### Crystals of three elements compared by mean nearest-neighbour distance, density and formation energy

The following values of the mean nearest-neighbour distance, density and formation energy refer to 21 crystals of three elements and were obtained from PBEsol calculations performed with VASP. The column giving the mean atomic mass follows from the formula and therefore carries no computational uncertainty.

| crystal | structure | mean nearest-neighbour distance (Å) | density (g/cm³) | formation energy (eV/atom) | mean atomic mass (u) |
|---|---|---|---|---|---|
| YPO4 | I4_1/amd | 1.673 | 4.292 | -3.161 | 30.6 |
| VCrB2 | P-1 | 1.965 | 6.094 | -0.743 | 31.1 |
| ZrTi4N5 | Immm | 2.110 | 5.942 | -1.915 | 35.3 |
| Al4SeS3 | Pm | 2.319 | 2.505 | -0.751 | 35.4 |
| Sc2Sn2O7 | Fd-3m | 2.080 | 5.654 | -2.516 | 39.9 |
| Ti2GeC | P6_3/mmc | 2.259 | 5.755 | -0.906 | 45.1 |
| CaPd4O8 | R-3m | 2.057 | 5.452 | -0.839 | 45.7 |
| Ga2InN3 | P3m1 | 1.968 | 6.454 | -0.352 | 49.4 |
| AgNbO3 | Cmcm | 2.076 | 6.955 | -1.926 | 49.8 |
| Al3Sb2P | P3m1 | 2.516 | 3.757 | -0.192 | 59.2 |
| KTaO2 | P6_3/mmc | 2.259 | 8.429 | -2.194 | 63.0 |
| MnWC2 | Amm2 | 1.785 | 12.165 | 0.562 | 65.7 |
| ScZr3N | Cmcm | 2.371 | 5.910 | -0.817 | 66.5 |
| CrNiSe2 | P-3m1 | 2.488 | 7.174 | -0.309 | 67.2 |
| Ta2WB6 | R-3m | 1.959 | 12.590 | -0.509 | 67.8 |
| La5PN4 | C2/m | 2.572 | 6.521 | -1.364 | 78.2 |
| In3CoNi2 | Cmmm | 2.572 | 8.617 | -0.131 | 86.8 |
| PdPt3Si4 | P2_1/m | 2.425 | 11.266 | -0.718 | 100.5 |
| InPd2Sb | Pmn2_1 | 2.665 | 9.823 | -0.494 | 112.4 |
| Ta3Co7W3 | R3m | 2.479 | 15.075 | -0.187 | 115.9 |
| GaAuTe2 | I-42d | 2.664 | 7.347 | -0.182 | 130.5 |

With 15.075 g/cm³, Ta3Co7W3 shows the highest density of the set, while Al4SeS3, with 2.505 g/cm³, shows the lowest. The density and the mean atomic mass tend to increase together: where the density is higher, the mean atomic mass is mostly higher too. One departure from this pattern concerns VCrB2 and Al3Sb2P. The density of VCrB2 is higher (6.094 g/cm³ against 3.757 g/cm³), while its mean atomic mass is lower (31.1 u against 59.2 u). For Al3Sb2P, the volume per atom is 26.18 Å³, while for VCrB2 it is 8.48 Å³. This difference accounts for the lower density of Al3Sb2P, despite its heavier atoms. Another case of this kind concerns Ta2WB6 and GaAuTe2. The density of Ta2WB6 is higher, at 12.590 g/cm³ as opposed to 7.347 g/cm³, while its mean atomic mass is lower, with 67.8 u for Ta2WB6 and 130.5 u for GaAuTe2. GaAuTe2 has heavier atoms than Ta2WB6 and is nevertheless less dense. The explanation lies in the space they occupy, with a volume per atom of 29.49 Å³ compared with 8.95 Å³. For the subset of 3 crystals that contain tungsten, the average density amounts to 13.277 g/cm³, whereas the other crystals give an average of 6.553 g/cm³.